# Computed distance to the site's neighbours and change in volume per atom of iodine-doped crystals

All 14 iodine-doped crystals in the table were run through the unnamed code with r2SCAN+D3(BJ) to obtain their distance to the site's neighbours and change in volume per atom.

| crystal | crystal structure | defect | mean distance to neighbours (Å) | change in volume (%) |
|---|---|---|---|---|
| Hf2TeSe2S | P3m1 | I-doped, cell of 24 atoms | 2.93 | −0.26 |
| Hf3Te2 | I4/mmm | I-doped, cell of 25 atoms | 2.99 | 0.41 |
| SiTe2 | CdI2 type | I-doped, cell of 54 atoms | 2.99 | 0.75 |
| HfS3 | P2_1/m | I-doped, cell of 32 atoms | 2.89 | 1.29 |
| Pt5Te2Se8 | P3m1 | I-doped, cell of 60 atoms | 2.73 | 1.36 |
| PtTe2 | CdI2 type | I-doped, cell of 27 atoms | 2.85 | 1.37 |
| TaSe2 | P6_3/mmc | I-doped, cell of 24 atoms | 2.86 | 1.93 |
| NbWTeSe3 | P3m1 | I-doped, cell of 24 atoms | 2.84 | 2.03 |
| Cu2ZnSnSe4 | I-4 | I-doped, cell of 40 atoms | 2.78 | 2.17 |
| Sb2AsS2 | C2/m | I-doped, cell of 30 atoms | 2.92 | 3.08 |
| Cu2ZnSnS4 | I-4 | I-doped, cell of 32 atoms | 2.81 | 3.10 |
| V2Se | P4/nmm | I-doped, cell of 24 atoms | 2.79 | 3.81 |
| TaS2 | P6_3/mmc | I-doped, cell of 24 atoms | 2.85 | 3.89 |
| GeS2 | P4_2/nmc | I-doped, cell of 24 atoms | 2.71 | 5.88 |

With almost equal distance to the site's neighbours, 2.93 Å for I-doped Hf2TeSe2S and 2.92 Å for I-doped Sb2AsS2, the two still end up far apart in change in volume per atom, at −0.26 % and 3.08 %. On the whole, distance to the site's neighbours and change in volume per atom move in opposite directions. Where the distance to the site's neighbours is larger, the change in volume per atom is mostly smaller. Not every pair follows the tendency. The distance to the site's neighbours of I-doped TaS2 is larger than that of I-doped Pt5Te2Se8 (2.85 Å versus 2.73 Å), while its change in volume per atom of 3.89 % is larger than the 1.36 % of I-doped Pt5Te2Se8. Mean distance to the site's neighbours: 2.94 Å for the 3 crystals that contain hafnium, 2.83 Å for all others.